Films that contain cobalt: computed density of states near the Fermi level and net spin moment per atom

The following table holds the density of states near the Fermi level and net spin moment per atom of 18 films that contain cobalt. All values come from calculations with r2SCAN in the unnamed code. A relaxation with PBE precedes these calculations and fixes the structures.

| crystal | crystal structure | film | DOS within 0.2 eV of the Fermi level (states/eV per atom) | net moment per atom (μB) |
|---|---|---|---|---|
| Mn2CoSi(110) | F-43m | 4.0 Å | 0.6 | 2.2 |
| Co3PdIr3Si3Ge2(100) | – | 14 Å, Pd at the surface | 0.3 | 0.3 |
| Co3Ge2(11-20) | P-6m2 | 7.9 Å | 0.7 | 0.8 |
| Al6Co2Cu4Pt3(001) | – | 13 Å, Co at the surface | 0.3 | 0.2 |
| Fe4Co(110) | I4/m | 13.5 Å | 0.5 | 2.6 |
| CoPt(110) | P4/mmm | 9.5 Å | 0.8 | 1.3 |
| CoSi(110) | CsCl type | 17.7 Å | 0.2 | 0.4 |
| Al2CoCu(110) | P4/mmm | 12.2 Å | 0.3 | 0.2 |
| Fe2CoPt(010) | Immm | 8.5 Å | 0.7 | 2.1 |
| Zr2VCoH6(010) | Amm2 | 3.6 Å | 0.4 | 0.2 |
| CoAu(110) | P4/mmm | 5.9 Å | 0.7 | 1.0 |
| Co3W(0001) | P6_3/mmc | 8.2 Å | 0.9 | 0.5 |
| FeCo(11-20) | R-3m | 8.9 Å | 0.9 | 2.4 |
| Al6Co5Ni5Cu4(110) | – | 10 Å, Cu at the surface | 0.5 | 0.3 |
| Fe5Co(010) | Cmmm | 4.0 Å | 1.0 | 2.7 |
| ScTaFeCo(110) | P4mm | 8.7 Å | 0.7 | 0.3 |
| Co2Cu5Pt7(11-20) | – | 10 Å, Co at the surface | 0.5 | 0.4 |
| Fe2CoNi(100) | Imm2 | 7.4 Å | 0.9 | 2.1 |

Averaging over the 6 crystals that contain iron, we obtain a net spin moment per atom of 2.0 μB. The remaining crystals average 0.7 μB. The table shows a tendency for the net spin moment per atom to increase with the density of states near the Fermi level. Co3W(0001) departs from this tendency. Its density of states near the Fermi level is higher than that of Fe4Co(110) (0.9 states/eV per atom against 0.5 states/eV per atom), but its net spin moment per atom is smaller (0.5 μB against 2.6 μB).